### Elastic constant C12 and volume per atom of crystals of space group P4/mmm: calculated values

Using SevenNet at the SevenNet-0 level, the elastic constant C12 and volume per atom were worked out for 8 crystals of space group P4/mmm, as the table shows.

```
crystal     C12 (GPa)  volume per atom (Å³)
Sr6SeCN2         20.6                  26.0
Ba2TiTaO6       104.5                  13.7
Ba2Nb3PbO9      102.2                  14.2
In6Ni            45.5                  24.1
Ca2TiSnO6       121.0                  12.6
AlCo2W          204.6                  12.6
Ba2HfNbO6        92.6                  14.6
Zr3HfN4         241.5                  12.1
```

The largest volume per atom belonged to Sr6SeCN2 (26.0 Å³), the smallest to Zr3HfN4 (12.1 Å³). Broadly, the crystals with the higher elastic constants C12 were those with the smaller volumes per atom. For the 4 crystals that contain oxygen, the average volume per atom was 13.8 Å³. The remaining crystals averaged 18.7 Å³.

Whether every one of these crystals could be made was not something the calculations could answer. Some were known only on paper.